The following table contains calculated band gap, density and lattice parameter a for 7 crystals of space group Fd-3m. The calculations were done with revPBE in GPAW. Note on the mean atomic mass: it follows from the formula and does not depend on the calculations.

| crystal | band gap (eV) | mean atomic mass (u) | density (g/cm³) | a (Å) |
|---|---|---|---|---|
| GeO2 | 2.1 | 35 | 2.6 | 8.09 |
| Ge3N4 | 1.7 | 39 | 6.2 | 8.36 |
| Si3N4 | 3.3 | 20 | 3.9 | 7.84 |
| SnO2 | 1.4 | 50 | 2.8 | 8.93 |
| LiAl | 0.0 | 17 | 1.7 | 6.41 |
| TiO2 | 3.2 | 27 | 1.8 | 8.45 |
| Sn3N4 | 0.2 | 59 | 7.1 | 9.16 |

- There is a general tendency for the mean atomic mass to be higher when the lattice parameter a is larger.
- This does not hold for TiO2 and GeO2. Although the lattice parameter a of TiO2 is larger (8.45 Å compared with 8.09 Å), its mean atomic mass of 27 u is lower than the 35 u of GeO2.
- The lattice parameter a rises steadily as one element is replaced by the next heavier member of its group (Si3N4 7.84 Å, Ge3N4 8.36 Å, Sn3N4 9.16 Å).